Below: elastic constant C11 and elastic constant C13 for 19 crystals of space group P-3m1, as calculated with PET-OMAD-S in UPET 0.3.1.

| crystal | C11 (GPa) | C13 (GPa) |
|---|---|---|
| MgCu2N2 | 216.8 | 130.6 |
| Ti2MoN3 | 448.5 | 238.6 |
| RbAu3Se2 | 30.0 | 10.9 |
| InAuPd2 | 158.4 | 127.8 |
| BaCd2As2 | 88.9 | 28.6 |
| CaAl2Si2 | 124.8 | 35.0 |
| Ca2MgSe3 | 95.0 | 34.2 |
| W3Mo5N8 | 564.9 | 237.8 |
| Si2Sn | 112.8 | 37.1 |
| Mg3Bi2 | 63.5 | 23.5 |
| In3Cu2 | 84.8 | 57.7 |
| Zn2PbN2 | 188.9 | 86.1 |
| ReW2O9 | 398.0 | 193.7 |
| YAl2Si2 | 123.3 | 60.0 |
| Ca3Bi2 | 54.7 | 26.4 |
| TiAl2Ru3 | 331.7 | 136.7 |
| Si2C | 161.2 | 165.1 |
| Sn3Te2S | 79.8 | 41.2 |
| Ga3Cu2 | 103.6 | 62.6 |

The highest elastic constant C13 in the table was found for Ti2MoN3, at 238.6 GPa. The lowest elastic constant C13 was that of RbAu3Se2, at 10.9 GPa. A higher elastic constant C11 tended to go with a higher elastic constant C13 in this table. One case ran the other way: CaAl2Si2, with the higher elastic constant C11 (124.8 GPa against 84.8 GPa for In3Cu2), had an elastic constant C13 of 35.0 GPa, lower than the 57.7 GPa of In3Cu2. The mean elastic constant C13 was 173.3 GPa among the 4 crystals that contain nitrogen and 69.4 GPa among the rest.